Computed volume per atom, maximum atomic spin moment and density of crystals of space group Pm

Calculated with PBEsol in the unnamed code, the volume per atom, maximum atomic spin moment and density of 9 crystals of space group Pm are collected in the table below. The mean atomic mass is not a calculated result but follows from the formula.

```json
[
  {"crystal": "FeCo3B4", "volume per atom (Å³)": 7.597, "max. spin moment of an atom (μB)": 0.7, "mean atomic mass (u)": 34.5, "density (g/cm³)": 7.5},
  {"crystal": "Co2CuAg2Ir7", "volume per atom (Å³)": 13.678, "max. spin moment of an atom (μB)": 1.6, "mean atomic mass (u)": 145.2, "density (g/cm³)": 17.6},
  {"crystal": "Mn5Ni4Pt3", "volume per atom (Å³)": 12.536, "max. spin moment of an atom (μB)": 3.2, "mean atomic mass (u)": 91.2, "density (g/cm³)": 12.1},
  {"crystal": "Nb2VWO8", "volume per atom (Å³)": 11.040, "max. spin moment of an atom (μB)": 1.2, "mean atomic mass (u)": 45.7, "density (g/cm³)": 6.9},
  {"crystal": "MnCoB2P2", "volume per atom (Å³)": 10.184, "max. spin moment of an atom (μB)": 0.6, "mean atomic mass (u)": 32.9, "density (g/cm³)": 5.4},
  {"crystal": "Mn2Co4WMoP4", "volume per atom (Å³)": 11.378, "max. spin moment of an atom (μB)": 2.6, "mean atomic mass (u)": 62.4, "density (g/cm³)": 9.1},
  {"crystal": "Ti3Nb2Cr3N8", "volume per atom (Å³)": 9.280, "max. spin moment of an atom (μB)": 1.8, "mean atomic mass (u)": 37.3, "density (g/cm³)": 6.7},
  {"crystal": "CoNiCu4Ag2", "volume per atom (Å³)": 12.583, "max. spin moment of an atom (μB)": 1.7, "mean atomic mass (u)": 73.4, "density (g/cm³)": 9.7},
  {"crystal": "Mg2ZnNiO4", "volume per atom (Å³)": 11.617, "max. spin moment of an atom (μB)": 1.5, "mean atomic mass (u)": 29.6, "density (g/cm³)": 4.2}
]
```

Volume per atom ranges from 7.597 Å³ for FeCo3B4 to 13.678 Å³ for Co2CuAg2Ir7. Volume per atom and mean atomic mass tend to rise together here: a higher mean atomic mass mostly comes with a larger volume per atom. Against the tendency, Ti3Nb2Cr3N8 has a higher mean atomic mass than Mg2ZnNiO4 (37.3 u against 29.6 u) and still a volume per atom that is smaller, 9.280 Å³ against 11.617 Å³. Averaged over the 3 crystals that contain nickel, the volume per atom is 12.245 Å³. For the rest it is 10.526 Å³. Some of these crystals exist only on paper, and calculations like these cannot show whether all of them can be made.